Here are 9 films with (001) faces with their electron affinity, ionisation energy and minimum direct gap. The values come from r2SCAN calculations run in the unnamed plane-wave code. Structural relaxation was done separately, with PBE, before any of these values were calculated.

| crystal | crystal structure | film | electron affinity (eV) | ionisation energy (eV) | minimum direct gap (eV) |
|---|---|---|---|---|---|
| YTaO4(001) | P2_1 | 16.1 Å | 0.7 | 3.68 | 3.13 |
| SrMgO2(001) | Pnma | 5.7 Å | 2.0 | 5.43 | 3.54 |
| KSbSe2(001) | P2/c | 12.5 Å | 3.6 | 5.04 | 1.41 |
| CdAs(001) | Pbca | 8.2 Å | 3.8 | 4.73 | 1.01 |
| Pb3Se2S(001) | Immm | 19.6 Å | 4.1 | 4.66 | 0.57 |
| MgGeO3(001) | C2/m | 22.9 Å | 4.6 | 6.58 | 1.97 |
| PdTe2(001) | Pa-3 | 6.8 Å | 4.8 | 5.05 | 0.52 |
| GaInO3(001) | C2/m | 11.9 Å | 5.9 | 6.78 | 0.93 |
| ZnSnO3(001) | C2/m | 15.3 Å | 6.0 | 8.03 | 2.12 |

Of all the crystals listed, ZnSnO3(001) has the highest ionisation energy and YTaO4(001) the lowest ionisation energy: 8.03 eV and 3.68 eV, respectively. There is a general tendency for the electron affinity to be larger where the ionisation energy is higher, with some exceptions. SrMgO2(001) and Pb3Se2S(001) go against it. The ionisation energy of SrMgO2(001) is higher than that of Pb3Se2S(001) (5.43 eV and 4.66 eV), but the electron affinity of SrMgO2(001) is smaller: 2.0 eV compared with 4.1 eV.